The heat capacity at 300 K, basal-plane thermal expansion coefficient at 300 K and elastic constant C13 listed here for 7 crystals of three elements are calculated values. We obtained them with PET-OMAD-S in UPET.

```json
[
  {"crystal": "CsBiSe2", "structure": "R-3m", "isobaric heat capacity at 300 K (J/(K·mol of atoms))": 25.5, "basal-plane thermal expansion coefficient at 300 K (×10⁻⁶/K)": -13.3, "C13 (GPa)": 24.0},
  {"crystal": "InAlN2", "structure": "P3m1", "isobaric heat capacity at 300 K (J/(K·mol of atoms))": 17.9, "basal-plane thermal expansion coefficient at 300 K (×10⁻⁶/K)": 3.8, "C13 (GPa)": 94.3},
  {"crystal": "Ta2NbN3", "structure": "P-6m2", "isobaric heat capacity at 300 K (J/(K·mol of atoms))": 19.2, "basal-plane thermal expansion coefficient at 300 K (×10⁻⁶/K)": 5.8, "C13 (GPa)": 159.6},
  {"crystal": "MgZnSe2", "structure": "P3m1", "isobaric heat capacity at 300 K (J/(K·mol of atoms))": 23.4, "basal-plane thermal expansion coefficient at 300 K (×10⁻⁶/K)": 7.7, "C13 (GPa)": 35.5},
  {"crystal": "TaNbC2", "structure": "R-3m", "isobaric heat capacity at 300 K (J/(K·mol of atoms))": 18.9, "basal-plane thermal expansion coefficient at 300 K (×10⁻⁶/K)": 7.9, "C13 (GPa)": 220.2},
  {"crystal": "KZnSb", "structure": "P4/nmm", "isobaric heat capacity at 300 K (J/(K·mol of atoms))": 25.4, "basal-plane thermal expansion coefficient at 300 K (×10⁻⁶/K)": 13.6, "C13 (GPa)": 15.8},
  {"crystal": "KNaTe", "structure": "P4/nmm", "isobaric heat capacity at 300 K (J/(K·mol of atoms))": 25.3, "basal-plane thermal expansion coefficient at 300 K (×10⁻⁶/K)": 35.1, "C13 (GPa)": 12.9}
]
```

Of the crystals listed, CsBiSe2 has the highest heat capacity at 300 K (25.5 J/(K·mol of atoms)) and InAlN2 the lowest (17.9 J/(K·mol of atoms)). As a rule, the elastic constant C13 is lower where the heat capacity at 300 K is higher. This is a tendency, not a strict law. Compare CsBiSe2 with KNaTe. Although CsBiSe2 has the higher heat capacity at 300 K (25.5 J/(K·mol of atoms), against 25.3 J/(K·mol of atoms)), its elastic constant C13 of 24.0 GPa is higher than the 12.9 GPa of KNaTe.